## A comparison of mean nearest-neighbour distance, minimum direct gap and ionisation energy in films with (11-20) faces

The table below lists the mean nearest-neighbour distance, minimum direct gap and ionisation energy of 11 films with (11-20) faces, calculated with PBEsol in VASP 6.6.1.

| crystal | crystal structure | film | mean nearest-neighbour distance (Å) | minimum direct gap (eV) | ionisation energy (eV) |
|---|---|---|---|---|---|
| BaAgBi(11-20) | P6_3/mmc | 9.8 Å | 2.990 | 0.33 | 3.5 |
| Al2InPN2(11-20) | P3m1 | 6.9 Å | 1.970 | 0.52 | 5.0 |
| B10Sb2P3N5(11-20) | – | 7 Å, Sb at the surface | 1.650 | 0.72 | 4.5 |
| CaZnCdSb2(11-20) | P3m1 | 4.5 Å | 2.794 | 1.38 | 4.7 |
| AlAgO2(11-20) | R-3m | 8.6 Å | 1.896 | 1.48 | 5.2 |
| Ga2AsP(11-20) | R3m | 7.8 Å | 2.359 | 1.57 | 5.1 |
| Al3In2SbAs4(11-20) | R3m | 4.2 Å | 2.473 | 1.75 | 5.4 |
| ScAlP2(11-20) | P3m1 | 4.0 Å | 2.349 | 1.79 | 5.3 |
| AlGa4P5(11-20) | R3m | 3.8 Å | 2.285 | 2.02 | 5.7 |
| Zn3HgS4(11-20) | P3m1 | 3.9 Å | 2.266 | 2.53 | 6.2 |
| Zn2BeSeS2(11-20) | P3m1 | 3.7 Å | 2.153 | 3.22 | 6.2 |

Crystals with a higher ionisation energy tend to have a larger minimum direct gap as well, although the trend is not without exceptions. An exception is Al2InPN2(11-20). Its ionisation energy (5.0 eV) is higher than that of B10Sb2P3N5(11-20) (4.5 eV), yet its minimum direct gap, 0.52 eV, is smaller than the 0.72 eV of B10Sb2P3N5(11-20).